This page collects calculated Fermi velocity, maximum zone-centre phonon frequency without LO shift and density for 6 crystals of two elements. The calculations used PBEsol in VASP.

\begin{tabular}{lrrrr}
\hline
crystal & structure & mean Fermi velocity (×10⁵ m/s) & max. phonon at Γ, no LO shift (cm⁻¹) & density (g/cm³) \\
\hline
GaAg3 & Cu3Au type & 11.480 & 170.53 & 10.0 \\
LiSi & Fd-3m & 6.390 & 352.46 & 2.0 \\
TaPd3 & Cu3Au type & 2.114 & 204.95 & 13.8 \\
NbTe2 & CdI2 type & 4.560 & 259.58 & 7.6 \\
CoAg2 & fluorite & 1.638 & 212.90 & 8.9 \\
CdCu & P4/mmm & 13.836 & 175.22 & 9.5 \\
\hline
\end{tabular}

On the whole, the maximum zone-centre phonon frequency without LO shift is lower in crystals whose density is higher. Compare TaPd3 (density 13.8 g/cm³, maximum zone-centre phonon frequency without LO shift 204.95 cm⁻¹) with GaAg3 (density 10.0 g/cm³, maximum zone-centre phonon frequency without LO shift 170.53 cm⁻¹). Here the crystal with the higher density has the higher maximum zone-centre phonon frequency without LO shift. The highest density in the table belongs to TaPd3, at 13.8 g/cm³. The lowest belongs to LiSi, at 2.0 g/cm³.